**Computed surface energy and mean nearest-neighbour distance for films with (100) faces**

Below are 14 films with (100) faces with their surface energy and mean nearest-neighbour distance, each calculated with PET-OMAD-S+D3(BJ) using UPET 0.3.1.

| crystal | crystal structure | film | surface energy (J/m²) | mean nearest-neighbour distance (Å) |
|---|---|---|---|---|
| ZnCdHgTe3(100) | Imm2 | 6.7 Å | 0.48 | 2.6788 |
| Sc2GeTe2Se2(100) | Imm2 | 8.4 Å | 0.62 | 2.6446 |
| Zn3Hg2Te5(100) | I-4m2 | 8.8 Å | 0.48 | 2.6288 |
| Al4GaSb5(100) | Imm2 | 4.4 Å | 0.75 | 2.6130 |
| AlIn2SbAs2(100) | Imm2 | 6.5 Å | 0.80 | 2.5728 |
| KAuCl4(100) | I4/mcm | 7.1 Å | 0.23 | 2.4209 |
| Ga5As3P2(100) | Imm2 | 7.9 Å | 1.02 | 2.3554 |
| Zn3Se2S(100) | Cmc2_1 | 5.9 Å | 0.66 | 2.3309 |
| Al2GaP3(100) | Imm2 | 5.8 Å | 1.30 | 2.3234 |
| AlGa2P3(100) | I-4m2 | 5.8 Å | 1.26 | 2.3234 |
| Sr2MgB2S6(100) | C2/m | 4.8 Å | 0.77 | 2.0772 |
| HfO2(100) | P4_2/nmc | 3.6 Å | 1.40 | 1.9740 |
| AlGaO3(100) | C2/m | 11.7 Å | 1.08 | 1.8383 |
| GaAlN2(100) | Pmn2_1 | 6.3 Å | 2.51 | 1.8375 |

The table shows a tendency for the surface energy to be lower when the mean nearest-neighbour distance is larger. One exception involves Sc2GeTe2Se2(100) and KAuCl4(100). The mean nearest-neighbour distance of Sc2GeTe2Se2(100) (2.6446 Å) exceeds that of KAuCl4(100) (2.4209 Å), while its surface energy (0.62 J/m²) is higher than that of KAuCl4(100) (0.23 J/m²).

A further exception involves AlIn2SbAs2(100) and Zn3Se2S(100): AlIn2SbAs2(100) has the larger mean nearest-neighbour distance (2.5728 Å against 2.3309 Å), yet its surface energy of 0.80 J/m² is higher than the 0.66 J/m² of Zn3Se2S(100). At 2.6788 Å, the mean nearest-neighbour distance of ZnCdHgTe3(100) is the largest in the table. The smallest mean nearest-neighbour distance belongs to GaAlN2(100), with 1.8375 Å. With mean nearest-neighbour distances of 1.8383 Å and 1.8375 Å, AlGaO3(100) and GaAlN2(100) are close in mean nearest-neighbour distance. Their surface energies, 1.08 J/m² and 2.51 J/m², are not.